Using GPAW, the minimum direct gap and effective electron mass of the 10 crystals that contain sulfur collected in this table were computed with SCAN. All crystal structures were relaxed beforehand with r2SCAN. The column of mean atomic masses is derived from the formulas rather than computed.

```
crystal            minimum direct gap (eV)  electron mass (mₑ)  mean atomic mass (u)
HfTiS4 (P2_1/m)                       0.90                0.51                 59.10
KNbS3 (R3m)                           1.60                0.42                 45.64
CdZnS2 (P-4m2)                        1.82                0.17                 60.48
ZnPbS2 (P-4m2)                        1.83                0.36                 84.17
CuBSeS (P-4)                          1.84                0.48                 46.35
ScAgS2 (P3m1)                         2.29                0.93                 54.24
Li2GaInS4 (I-42m)                     2.48                0.25                 40.83
Mg2AlCuS4 (I-42m)                     2.59                0.25                 33.42
CaMg2CdS4 (Cm)                        3.04                0.28                 41.17
ZnBeS2 (P-4m2)                        3.63                0.41                 34.63
```

Of all entries, HfTiS4 has the smallest minimum direct gap at 0.90 eV, whereas ZnBeS2 reaches 3.63 eV, the largest minimum direct gap listed. There is a general tendency for the minimum direct gap to be smaller where the mean atomic mass is higher. An exception is ZnPbS2: its mean atomic mass (84.17 u) is higher than that of HfTiS4 (59.10 u), yet its minimum direct gap, 1.83 eV, is larger than that of HfTiS4 (0.90 eV). Another exception concerns ScAgS2 and KNbS3: ScAgS2 has the higher mean atomic mass of the two (54.24 u versus 45.64 u), yet its minimum direct gap (2.29 eV) is larger than that of KNbS3 (1.60 eV).